# Computed mean nearest-neighbour distance, band gap and density for a set of crystals of space group P-1

The 6 crystals of space group P-1 below are listed with their mean nearest-neighbour distance, band gap and density, computed by PBE in VASP.

```
crystal    mean nearest-neighbour distance (Å)  band gap (eV)  density (g/cm³)
TiTlAsSe5                                 2.49            0.8             4.85
CuWS4                                     2.26            0.0             5.35
Nb2RuWO8                                  2.01            0.0             7.85
SrAs2H4O8                                 1.37            3.8             3.30
CaAs2H4O8                                 1.37            3.8             3.08
MgAs2H4O8                                 1.35            3.5             2.74
```

Crystals with a larger band gap tend to have a lower density. An exception is SrAs2H4O8: its band gap is larger than that of MgAs2H4O8 (3.8 eV against 3.5 eV), yet its density is higher (3.30 g/cm³ against 2.74 g/cm³). The density ranges from 2.74 g/cm³ for MgAs2H4O8 to 7.85 g/cm³ for Nb2RuWO8. Within the table, the 3 crystals that contain hydrogen show a mean density of 3.04 g/cm³, compared with 6.02 g/cm³ for those that do not.